Calculated volume per atom and formation energy of crystals that contain phosphorus

The table below lists the volume per atom and formation energy of 6 crystals that contain phosphorus, all calculated with PBE+D3(BJ) in CP2K.

```
crystal     structure  volume per atom (Å³)  formation energy (eV/atom)
GaB5PN5            Cm                11.999                     -0.8983
Al5AsP4          Imm2                20.762                     -0.5883
Al2GaAs2P        Imm2                22.004                     -0.4125
GaIn2P3          P3m1                23.982                     -0.2697
GaIn3Sb2P2       Fmm2                28.771                     -0.1052
AlPTe2S2           C2                28.853                     -0.3011
```

As a loose trend, the formation energy is higher in those crystals whose volume per atom is larger. The comparison of AlPTe2S2 with GaIn2P3 goes against the trend. With 28.853 Å³ to 23.982 Å³, AlPTe2S2 has the larger volume per atom, but with -0.3011 eV/atom to -0.2697 eV/atom, its formation energy is the lower of the two.